**Formation energy and maximum zone-centre phonon frequency without LO shift of crystals that contain vanadium**

The table below lists the formation energy and maximum zone-centre phonon frequency without LO shift of 19 crystals that contain vanadium, as calculated with r2SCAN in the unnamed plane-wave code.

| crystal | structure | formation energy (eV/atom) | max. phonon at Γ, no LO shift (cm⁻¹) |
|---|---|---|---|
| VFeBi | half-Heusler | 0.341 | 252.5 |
| V2Zn5Fe | P-4m2 | 0.111 | 276.9 |
| ZrVMo2 | P2/m | 0.090 | 268.8 |
| VSiC2 | P6_3mc | -0.021 | 772.2 |
| VCrNi8 | P4/m | -0.025 | 283.6 |
| VMoC | I-4m2 | -0.258 | 783.2 |
| VRu | CsCl type | -0.283 | 68.5 |
| HfVMoC2 | R3m | -0.551 | 667.9 |
| Nb3VC2 | P3m1 | -0.568 | 631.1 |
| TaNbV2C4 | P4/mmm | -0.592 | 750.1 |
| TaVC2 | P4/mmm | -0.616 | 687.2 |
| TaNb2VC4 | I-4m2 | -0.642 | 673.0 |
| VPb2O4 | I4/mmm | -1.778 | 525.9 |
| V2MoO8 | Cmm2 | -2.286 | 1007.3 |
| Na3VO4 | I-42m | -2.321 | 836.6 |
| VO2 | rutile | -2.625 | 645.0 |
| NbVO4 | Pmn2_1 | -2.701 | 761.6 |
| LuVO4 | I4_1/amd | -3.253 | 922.4 |
| YVO4 | I4_1/a | -3.277 | 847.5 |

The highest maximum zone-centre phonon frequency without LO shift in this set belongs to V2MoO8 (1007.3 cm⁻¹), and the lowest maximum zone-centre phonon frequency without LO shift belongs to VRu (68.5 cm⁻¹). In general, a higher maximum zone-centre phonon frequency without LO shift goes along with a lower formation energy in these crystals, with some exceptions. One exception is VSiC2 compared with VPb2O4. Although the maximum zone-centre phonon frequency without LO shift of VSiC2 is higher, at 772.2 cm⁻¹ against 525.9 cm⁻¹, its formation energy of -0.021 eV/atom is higher than the -1.778 eV/atom of VPb2O4. The comparison of TaNbV2C4 with NbVO4 shows that nearly equal maximum zone-centre phonon frequency without LO shift (750.1 cm⁻¹ against 761.6 cm⁻¹) can come with a clearly different formation energy (-0.592 eV/atom against -2.701 eV/atom). Averaged over the 7 crystals that contain oxygen, the maximum zone-centre phonon frequency without LO shift is 792.3 cm⁻¹. For the rest of the table the mean is 509.6 cm⁻¹.